The substitution energy and maximum gap near the Fermi level of 7 point defects in crystals that contain chlorine are given below. Each value is a calculated result. The calculations used PBE in VASP 6.6.1.

| crystal | crystal structure | defect | substitution energy (eV) | max. gap near the Fermi level (eV) |
|---|---|---|---|---|
| Tl2PdCl4 | P4/mmm | Pb-doped, cell of 28 atoms | 0.3 | 1.014 |
| TiZnCl2O2 | – | Br-doped, sheet, cell of 24 atoms | 0.4 | 2.197 |
| KAuCl4 | P2_1/c | Zn-doped, cell of 24 atoms | -0.6 | 2.445 |
| Cs2SnCl6 | Fm-3m | Ba-doped, cell of 36 atoms | -1.1 | 2.658 |
| Na2HCl | C2/m | O-doped, +0.5% biaxial strain in the (10-10) plane, cell of 36 atoms | 2.3 | 3.737 |
| CsRbCl2O6 | R3m | Se-doped, cell of 30 atoms | -1.5 | 4.166 |
| Li2BrCl | P4/mmm | Ca-doped, cell of 32 atoms | 1.7 | 5.005 |

The highest substitution energy belongs to O-doped Na2HCl, with 2.3 eV. The lowest belongs to Se-doped CsRbCl2O6, with -1.5 eV. The maximum gap near the Fermi level does not follow the substitution energy in any clear way here.

Each defect is neutral. Its energy assumes that atoms come from or go to the pure elements.